Computed shear modulus, volume per atom and elastic constant C13 across crystals of three elements

The table below lists the calculated shear modulus, volume per atom and elastic constant C13 of 15 crystals of three elements. All values were obtained with Stillinger-Weber in LAMMPS 22 Jul 2025.

| crystal | shear modulus (GPa) | volume per atom (Å³) | C13 (GPa) |
|---|---|---|---|
| Cd4HgTe5 (I-4) | 18.7 | 33.9 | 32.90 |
| ZnCdTe2 (I-42d) | 20.3 | 31.1 | 38.07 |
| Zn5HgTe6 (P3m1) | 18.9 | 29.2 | 34.63 |
| Cd2TeS (R3m) | 26.2 | 29.1 | 29.95 |
| Cd5TeSe4 (I-4m2) | 27.7 | 28.9 | 36.09 |
| Cd4TeS3 (P-4m2) | 32.8 | 26.9 | 38.81 |
| Zn4Te3Se (I-42m) | 25.8 | 26.9 | 51.16 |
| Hg2SeS (P3m1) | 21.3 | 26.6 | 42.14 |
| Zn3Te2Se (I-4m2) | 27.2 | 26.5 | 51.54 |
| Hg5Se2S3 (R3m) | 21.8 | 26.3 | 43.42 |
| Zn2TeSe (R3m) | 32.7 | 25.6 | 49.18 |
| Zn3Te2S (I-4m2) | 29.2 | 25.5 | 58.44 |
| ZnCd6S7 (I-4m2) | 38.1 | 24.0 | 41.15 |
| ZnHgS2 (R3m) | 28.2 | 22.3 | 63.92 |
| Zn6Se5S (P3m1) | 29.3 | 22.3 | 47.64 |

The shear modulus ranges from 18.7 GPa for Cd4HgTe5 to 38.1 GPa for ZnCd6S7. There is a general tendency for the volume per atom to be smaller in crystals whose shear modulus is higher. Against this trend, Cd5TeSe4 has a higher shear modulus than Hg5Se2S3 (27.7 GPa versus 21.8 GPa), and still the volume per atom of Cd5TeSe4 is larger: 28.9 Å³ against 26.3 Å³. Crystals that contain mercury, of which there are 5, show a mean shear modulus of 21.8 GPa, while the other crystals average 28.9 GPa. A similar shear modulus does not imply a similar volume per atom here. For Cd5TeSe4 the shear modulus is 27.7 GPa and the volume per atom 28.9 Å³, for ZnHgS2 the shear modulus is 28.2 GPa and the volume per atom 22.3 Å³.